For 11 crystals that contain platinum, the volume per atom and density given here come from PBE calculations run in the unnamed plane-wave code.

| crystal | volume per atom (Å³) | density (g/cm³) |
|---|---|---|
| Fe4NiPtB6 (Amm2) | 8.4 | 8.881 |
| Fe2CoNi3Pt2 (C2/m) | 12.6 | 12.178 |
| Co3PtSiGe3 (Pm) | 13.8 | 9.297 |
| Cu5Pt3 (P-6m2) | 14.2 | 13.155 |
| PtIr3Si3Ge (Pm) | 15.1 | 12.793 |
| Pd2Pt (Cmcm) | 15.4 | 14.688 |
| PtP2 (Pa-3) | 15.9 | 8.967 |
| Ta2CuPt (P4/mmm) | 16.2 | 15.918 |
| Zr4Pd3PtSi2Ge2 (Pm) | 17.0 | 8.807 |
| Rb2PtF6 (P-3m1) | 17.8 | 4.971 |
| LuZrPt4 (C2/m) | 18.3 | 15.804 |

Knowing the density of a crystal here says little about its volume per atom. To obtain the density in g/cm³, divide the mean atomic mass (u) by the volume per atom (Å³) and multiply by 1.6605. The volume per atom of LuZrPt4, 18.3 Å³, is the largest volume per atom listed, while that of Fe4NiPtB6, 8.4 Å³, is the smallest volume per atom. A close density, 8.881 g/cm³ against 8.807 g/cm³, does not give Fe4NiPtB6 and Zr4Pd3PtSi2Ge2 a close volume per atom, which is 8.4 Å³ against 17.0 Å³.